### Computed ionisation energy, effective electron mass and mean nearest-neighbour distance across sheets that contain molybdenum

The table covers 7 sheets that contain molybdenum. Each row gives ionisation energy, effective electron mass and mean nearest-neighbour distance as calculated with PBE+D3(BJ), using VASP.

```
crystal           form  ionisation energy (eV)  electron mass (mₑ)  mean nearest-neighbour distance (Å)
ZrMo2O8   single layer                     8.8                 0.7                                1.791
CdMoTeO6      2 layers                     8.0                 1.1                                1.877
MoS2      single layer                     5.9                 0.5                                2.402
Mo3Se2S4  single layer                     5.6                 0.5                                2.429
WMoSe2S2  single layer                     5.4                 0.5                                2.448
WMoSe4        3 layers                     4.9                 0.7                                2.532
MoTeSe    single layer                     5.0                 0.6                                2.600
```

I see a tendency for the ionisation energy to be lower in crystals whose mean nearest-neighbour distance is larger. Against this tendency, MoTeSe has a larger mean nearest-neighbour distance than WMoSe4 (2.600 Å against 2.532 Å) and yet a higher ionisation energy (5.0 eV against 4.9 eV). Of all the crystals here, MoTeSe comes out with the largest mean nearest-neighbour distance (2.600 Å), while ZrMo2O8 has the smallest (1.791 Å).